The band gaps of 7 crystals of space group R32 appear in the table that follows. They come from calculations with LDA, carried out in CP2K 2026.2. All geometries were taken from earlier relaxations with PBE. The mean atomic mass listed here is fixed by the formula and is not part of the computed data.

```
crystal	band gap (eV)	mean atomic mass (u)
ScAlO3	4.23	24
Al3GaO6	4.33	25
Al5InN6	2.18	28
ScGaO3	3.54	33
LaScAl2O6	3.69	33
ScInO3	2.58	42
Cr3Mo3Si2	0.00	63
```

The mean atomic mass and the band gap broadly move in opposite directions: the crystals with a higher mean atomic mass are, for the most part, those with a smaller band gap. Compare ScGaO3 with Al5InN6: ScGaO3 has the higher mean atomic mass, 33 u as against 28 u, and yet its band gap (3.54 eV) is larger than that of Al5InN6 (2.18 eV).

Band gaps obtained with LDA tend to be smaller than the measured gaps.